**A table of distance to the site's neighbours, substitution energy and change in volume per atom for phosphorus-doped crystals**

The table lists the distance to the site's neighbours, substitution energy and change in volume per atom of 10 phosphorus-doped crystals. All values were calculated with MACE-MPA-0 in MACE 0.3.16.

```
crystal   crystal structure                     defect  mean distance to neighbours (Å)  substitution energy (eV)  change in volume (%)
Hf5Te4                 I4/m  P-doped, cell of 27 atoms                           2.6956                    −0.592                 −1.17
Si5Ge2                 Imm2  P-doped, cell of 28 atoms                           2.3475                    −0.184                 −1.41
Si3Ge7                  R3m  P-doped, cell of 30 atoms                           2.4162                    −0.043                 −0.61
Si13Ge3                  Cm  P-doped, cell of 32 atoms                           2.3713                    −0.006                 −0.80
BeTe            zinc blende  P-doped, cell of 54 atoms                           2.2050                     0.433                 −0.85
MgHgTeSe                R3m  P-doped, cell of 28 atoms                           2.4933                     1.527                 −0.77
Zn6SeS5                P3m1  P-doped, cell of 48 atoms                           2.2993                     1.552                  0.38
ZrSeS                  Imma  P-doped, cell of 24 atoms                           2.5817                     1.723                 −0.52
RuO2               P4_2/mnm  P-doped, cell of 24 atoms                           2.1243                     2.121                  3.25
Ca2Ta2O7              Fd-3m  P-doped, cell of 44 atoms                           2.3304                     7.714                  2.55
```

The highest substitution energy in the table belongs to P-doped Ca2Ta2O7 (7.714 eV). The lowest substitution energy belongs to P-doped Hf5Te4 (−0.592 eV). Substitution energy and change in volume per atom mostly rise together. A higher substitution energy usually comes with a larger change in volume per atom. Compare P-doped BeTe with P-doped Si3Ge7. The substitution energy of P-doped BeTe is higher, at 0.433 eV against −0.043 eV. But its change in volume per atom is smaller, at −0.85 % against −0.61 %. The 3 crystals that contain germanium have a mean substitution energy of −0.078 eV. The others have a mean of 2.068 eV. Defect energies are for neutral defects, with atoms exchanged with the pure elements.